For 10 crystals that contain nitrogen I calculated the shortest interatomic distances with PBE, running the calculations in the unnamed plane-wave code. The results are in the table that follows. The mean atomic mass is given by the formula and does not depend on the calculations.

```
crystal	structure	mean atomic mass (u)	shortest distance (Å)
AlN	Pm-3n	20.5	1.90
AlN	rock salt	20.5	2.04
VN	rock salt	32.5	2.06
AsN	CsCl type	44.5	2.46
ZnSnN2	Pna2_1	53.0	2.07
MoN	rock salt	55.0	2.17
CdSnN2	Pna2_1	64.8	2.08
SbN	rock salt	67.9	2.49
LaN	zinc blende	76.5	2.43
W2N	P-3m1	127.2	2.18
```

As a tendency, the shortest interatomic distance and the mean atomic mass rise together in this table. AsN and CdSnN2 go against this: with 2.46 Å against 2.08 Å, AsN has the larger shortest interatomic distance, while its mean atomic mass (44.5 u) is lower than that of CdSnN2 (64.8 u).

I find the largest shortest interatomic distance for SbN, 2.49 Å, and the smallest for AlN (Pm-3n), 1.90 Å. The shortest interatomic distance of MoN (2.17 Å) is close to that of W2N (2.18 Å). Their mean atomic masses, however, differ clearly, at 55.0 u and 127.2 u.